Computed formation energy and density for a set of crystals of space group Im-3m

We report the formation energy and density of 9 crystals of space group Im-3m. Every value results from a calculation with r2SCAN in VASP.

\begin{tabular}{lrr}
\hline
crystal & formation energy (eV/atom) & density (g/cm³) \\
\hline
Ca3Ag8 & -0.21 & 6.7 \\
Li4Pt & -0.24 & 3.9 \\
Ca3Cd8 & -0.26 & 6.1 \\
CsK3Au4 & -0.30 & 6.5 \\
Zn7Pt3 & -0.30 & 10.2 \\
VRh12Sb3 & -0.31 & 11.6 \\
MnGa4Ir3 & -0.33 & 13.6 \\
ZrV3Rh12 & -0.49 & 11.0 \\
TiAl3Ru4 & -0.79 & 8.2 \\
\hline
\end{tabular}

The density and the formation energy run in opposite directions: where the density is higher, the formation energy is usually lower. The trend does not hold for VRh12Sb3 and TiAl3Ru4. Although the density of VRh12Sb3 is higher (11.6 g/cm³ against 8.2 g/cm³), its formation energy is higher (-0.31 eV/atom against -0.79 eV/atom).

We find a further counterexample in Ca3Ag8 and Ca3Cd8. With 6.7 g/cm³, Ca3Ag8 has the higher density, while Ca3Cd8 reaches 6.1 g/cm³. The formation energy of Ca3Ag8, however, is higher, at -0.21 eV/atom compared with -0.26 eV/atom for Ca3Cd8. The highest density belongs to MnGa4Ir3 (13.6 g/cm³) and the lowest density to Li4Pt (3.9 g/cm³).